**Defect formation energy and maximum gap near the Fermi level of point defects in crystals that contain oxygen**

Calculations with PBE in Quantum ESPRESSO 7.5 give the defect formation energy and maximum gap near the Fermi level of the 13 point defects in crystals that contain oxygen shown in the table.

```
crystal    crystal structure                                             defect  defect formation energy (eV)  max. gap near the Fermi level (eV)
SiO2                P4_2/mnm                        O vacancy, cell of 23 atoms                          6.22                                 3.5
MgMoH2O5                 P-1                       Mg vacancy, cell of 35 atoms                          8.20                                 3.5
MgAl4CdO8              F-43m                  Li interstitial, cell of 29 atoms                          2.79                                 3.4
La3YO6                  P3m1          O vacancy (site 4 of 6), cell of 29 atoms                          6.52                                 2.9
Zr2SiGeO8                I-4  Si-on-Zr antisite (site 1 of 2), cell of 24 atoms                          6.45                                 2.8
Zr2HfTiO8                 Pm  Ti-on-Zr antisite (4-fold site), cell of 24 atoms                          1.22                                 2.6
CuScO2                  R-3m                       Cu vacancy, cell of 27 atoms                          1.08                                 2.5
BaLaGaO4                I4mm         O vacancy (next to 1 Ga), cell of 34 atoms                          4.55                                 2.1
TiTaGaO6              P4_2nm                Ga-on-Ti antisite, cell of 36 atoms                          5.52                                 2.0
Cd2GeSnO6                 R3                Sn-on-Ge antisite, cell of 40 atoms                          0.06                                 1.1
GaIn3O6                   R3  Ga-on-In antisite (site 2 of 3), cell of 40 atoms                         −0.34                                 1.1
ScInO3              P6_3/mmc                  Sc interstitial, cell of 31 atoms                          1.04                                 1.1
GaAgO2              P6_3/mmc                  Ga interstitial, cell of 33 atoms                          2.37                                 0.6
```

The defect formation energy broadly follows the maximum gap near the Fermi level: crystals whose maximum gap near the Fermi level is larger mostly have a higher defect formation energy. Although the maximum gap near the Fermi level of the Ti-on-Zr antisite in Zr2HfTiO8 is larger than that of the Ga-on-Ti antisite in TiTaGaO6 (2.6 eV against 2.0 eV), its defect formation energy is lower (1.22 eV against 5.52 eV). The mean maximum gap near the Fermi level is 1.4 eV for the 4 crystals that contain gallium and 2.6 eV for the remainder. The defects are neutral, and their energies refer to atoms exchanged with the pure elements.